# Table of density and Young's modulus for crystals of space group P-3m1

The following table gives calculated values of density and Young's modulus for 17 crystals of space group P-3m1. All calculations used PBE+D3(BJ) and were run in the unnamed plane-wave code.

```
crystal     density (g/cm³)  Young's modulus (GPa)
ZnH2O2                  4.0                  82.49
W2Se3S                  9.2                 109.39
Bi3Te2S                 8.1                  56.23
CaPb3I8                 5.6                  18.12
V2Se3S                  5.5                  69.67
ZrTiS4                  3.7                  74.05
Zr3PtSe8                6.5                  54.42
W2Te3Se                 9.9                 100.22
HfTiS4                  4.9                  74.96
Hf2TiSe6                7.0                  66.55
Hf2SnSe6                7.1                  57.60
TiPtS4                  5.6                  86.61
Bi3Te2Se                8.3                  59.17
HfTiSe4                 6.7                  68.53
Ge3Se2S4                4.6                  58.05
Zr2Hf3Se10              6.9                  65.04
Ti2SnS6                 3.8                  68.80
```

At one end of the Young's modulus range stands W2Se3S with 109.39 GPa. At the other end stands CaPb3I8 with 18.12 GPa. Plotting the density against the Young's modulus for these entries gives no recognizable trend. Compare Bi3Te2Se and Ge3Se2S4. Their Young's moduli are close (59.17 GPa and 58.05 GPa), while their densities are not (8.3 g/cm³ and 4.6 g/cm³).